**Point defects in crystals that contain cobalt: distance to the site's neighbours and change in volume per atom**

This entry holds the distance to the site's neighbours and change in volume per atom of 14 point defects in crystals that contain cobalt, as calculated with SevenNet-l3i5 in SevenNet 0.13.0.

| crystal | crystal structure | defect | mean distance to neighbours (Å) | change in volume (%) |
|---|---|---|---|---|
| EuCo9Si2 | I4_1/amd | Pt-doped, cell of 24 atoms | 2.66 | 1.927 |
| TiNbCo4 | F-43m | Sc-doped, cell of 24 atoms | 2.85 | 0.910 |
| Ti3CoRuMo | P4mm | 16.7% Ta, +0.5% biaxial strain in the (001) plane | 2.73 | 1.210 |
| Al7Co2Cu2Ru4 | Cm | 25% Mo | 2.82 | 2.089 |
| CoNi3Si2 | Pmc2_1 | Ge-doped, cell of 24 atoms | 2.45 | 1.166 |
| FeCo5 | Cm | 10% Ru | 2.53 | 5.518 |
| CoRh | WC type | 5.56% Ni, +2% biaxial strain in the (0001) plane | 2.62 | 0.049 |
| Al2Co | CdI2 type | 5.56% Ga | 2.50 | 0.315 |
| CoCuPt2 | Pmmm | 25% Pd | 2.67 | -0.204 |
| Co6WMo | P-6m2 | 8.33% Ni | 2.54 | 0.085 |
| Al2CoNi | Cmmm | Zn-doped, +0.5% biaxial strain in the (001) plane, cell of 32 atoms | 2.70 | 1.103 |
| Al3CoNi | R3m | 14.3% Zn | 2.69 | 1.445 |
| Ta4Co6CuRh | Cm | 16.7% Fe | 2.62 | 0.522 |
| CoNiSi4 | R-3m | Cu-doped, cell of 24 atoms | 2.43 | 1.792 |

The distance to the site's neighbours is largest for Sc-doped TiNbCo4, with 2.85 Å, and smallest for Cu-doped CoNiSi4, with 2.43 Å. Across these crystals, the distance to the site's neighbours does not follow the change in volume per atom in any obvious way. For the 3 entries that contain silicon, the mean distance to the site's neighbours is 2.51 Å. The remaining entries give 2.66 Å.